# Summary of band gaps for crystals of space group Cm

We calculated the band gaps of 6 crystals of space group Cm with r2SCAN, using GPAW 26.7.0, and the results are given below. The structures had been relaxed beforehand with rev-vdW-DF2. The mean atomic mass was not a calculated result but followed from the formula.

| crystal | mean atomic mass (u) | band gap (eV) |
|---|---|---|
| Ge2BiSb3Te8 | 124.3 | 0.000 |
| Ge4Te2SeS | 82.1 | 0.546 |
| CdSn3O4 | 66.6 | 1.035 |
| Ge4TeSeS2 | 70.2 | 0.965 |
| WMoTe2Se2 | 115.5 | 0.881 |
| ZnGeO2 | 42.5 | 2.389 |

The smallest band gap in the table belonged to Ge2BiSb3Te8 (0.000 eV), the largest to ZnGeO2 (2.389 eV). A higher mean atomic mass tended to go with a smaller band gap. One exception was WMoTe2Se2: its mean atomic mass was higher than that of Ge4Te2SeS (115.5 u against 82.1 u), yet its band gap was larger (0.881 eV against 0.546 eV).